The following table presents the volume per atom, lattice parameter c and band gap of 11 crystals of space group Pmm2 that contain mercury, as calculated with PBEsol using SIESTA. The column for mean atomic mass is derived from the composition of each crystal rather than from the calculations.

| crystal | volume per atom (Å³) | c (Å) | mean atomic mass (u) | band gap (eV) |
|---|---|---|---|---|
| MgCdHg2S4 | 24.7 | 5.711 | 83.3 | 0.8 |
| ZnBeHg2Te4 | 30.1 | 6.327 | 123.2 | 0.6 |
| MgZnHg2Te4 | 33.4 | 6.403 | 125.2 | 0.5 |
| ZnHg2PbTe4 | 36.3 | 6.506 | 148.0 | 0.4 |
| MgCdHg2Te4 | 34.5 | 6.471 | 131.0 | 0.4 |
| MgCdHg2Se4 | 28.3 | 5.975 | 106.7 | 0.3 |
| AgAuHg2 | 18.5 | 5.127 | 176.5 | 0.0 |
| Cd2Hg2Te2SeS | 30.7 | 6.216 | 124.0 | 0.0 |
| HgSnTeSe | 27.5 | 4.355 | 131.5 | 0.0 |
| CdHgTeS | 29.7 | 6.157 | 118.2 | 0.0 |
| CdHgTeSe | 31.7 | 6.279 | 129.9 | 0.0 |

Among the crystals in the table, ZnHg2PbTe4 has the largest lattice parameter c, at 6.506 Å, and HgSnTeSe has the smallest lattice parameter c, at 4.355 Å. A larger lattice parameter c is, for the most part, accompanied by a larger volume per atom. MgCdHg2S4 and HgSnTeSe do not follow the tendency. The lattice parameter c is 5.711 Å for MgCdHg2S4 and 4.355 Å for HgSnTeSe, so larger for MgCdHg2S4, while the volume per atom of MgCdHg2S4 (24.7 Å³) is smaller than that of HgSnTeSe (27.5 Å³).